## Density, formation energy and band gap of crystals that contain indium

The density, formation energy and band gap tabulated here were calculated for 16 crystals that contain indium. The calculations used r2SCAN and were run in VASP.

| crystal | density (g/cm³) | formation energy (eV/atom) | band gap (eV) |
|---|---|---|---|
| InB2Sb3 (P3m1) | 5.9 | 0.37 | 0.000 |
| InSn3 (I4/mmm) | 7.2 | 0.17 | 0.000 |
| GaInSb2 (C222) | 6.9 | 0.02 | 0.000 |
| InAg (Pm) | 8.8 | -0.01 | 0.000 |
| In3BP2N2 (P-4m2) | 5.5 | -0.05 | 0.000 |
| InAgAu2Sb (P3m1) | 10.9 | -0.05 | 0.000 |
| GaInBiAs (P-4m2) | 6.5 | -0.16 | 0.000 |
| In3As2N (Imm2) | 6.0 | -0.19 | 0.000 |
| In6Au2Sn (P-3m1) | 8.6 | -0.19 | 0.000 |
| GaIn5Sb6 (Cm) | 5.6 | -0.23 | 0.000 |
| In3Ni2Au3Pd4 (P3m1) | 12.6 | -0.25 | 0.000 |
| Ga5InSb4As2 (P3m1) | 5.5 | -0.28 | 0.000 |
| GaInAu2S4 (I-4) | 6.5 | -0.42 | 0.000 |
| Ga5InP6 (Cm) | 4.3 | -0.48 | 1.719 |
| AlIn2P3 (Cc) | 4.1 | -0.49 | 1.894 |
| In2O3 (Pnma) | 7.8 | -1.65 | 0.853 |

Crystals with a higher formation energy tend, on the whole, to have a smaller band gap. Ga5InP6 and In2O3 illustrate an exception: the formation energy of Ga5InP6 (-0.48 eV/atom) is higher than that of In2O3 (-1.65 eV/atom), but the band gap of Ga5InP6 (1.719 eV) is larger than that of In2O3 (0.853 eV).